This report covers 8 crystals that contain sulfur. Their density and maximum atomic spin moment were obtained from LDA calculations carried out in CP2K and are given in the following table.

```
crystal    structure  density (g/cm³)  max. spin moment of an atom (μB)
Co2SeS          P4mm            6.083                               0.0
Ni3SO6            R3            5.811                               1.5
MnCdS2           R3m            4.316                               4.7
K4CrCuS4        I222            2.802                               3.0
Mn2S3           R-3c            4.896                               2.1
Fe4Te3S         Amm2            6.837                               2.1
FeCoSb2PS         Pm            7.271                               0.8
VS         rock salt            5.123                               1.4
```

- The highest density in the table belongs to FeCoSb2PS (7.271 g/cm³), the lowest to K4CrCuS4 (2.802 g/cm³).
- On the whole, density and maximum atomic spin moment move in opposite directions across the table, although individual crystals depart from this.
- Fe4Te3S and VS form an exception: the higher density belongs to Fe4Te3S (6.837 g/cm³, compared with 5.123 g/cm³), whereas its maximum atomic spin moment (2.1 μB) is larger than that of VS (1.4 μB).